What follows is a table of band gaps for 11 crystals of space group Cm, computed with LDA in VASP. The crystal structures themselves had been relaxed beforehand with a different method, r2SCAN. Only the mean atomic mass is not a calculated value here. It is taken from the formula of each crystal.

```
crystal        mean atomic mass (u)  band gap (eV)
Si3SnC4                        31.4           0.00
Sc2TiSnO7                      33.5           4.06
Al4SbN3                        34.0           0.00
Mg2SiGeSn2O10                  34.2           2.12
CaMg2ZnCd2O6                   39.6           1.23
Al2Cd3SnO8                     45.6           0.87
CaMg2ZnCd2S6                   47.6           1.90
Al5GaSb2P4                     47.7           0.57
CaMg2ZnCd2Se6                  71.1           1.30
Zn2PbTe2Se                    112.0           0.40
In6Bi2Sb3P                    125.3           0.00
```

Do not expect a simple trend in CaMg2ZnCd2O6 1.23 eV, CaMg2ZnCd2S6 1.90 eV, CaMg2ZnCd2Se6 1.30 eV: a single element moves down its group, but the band gap neither rises nor falls throughout. There is no clear pattern linking the band gap to the mean atomic mass in these data. Among the 4 crystals that contain oxygen, the band gap averages 2.07 eV, while the other crystals average 0.60 eV.

The band gaps from LDA usually fall below measured values.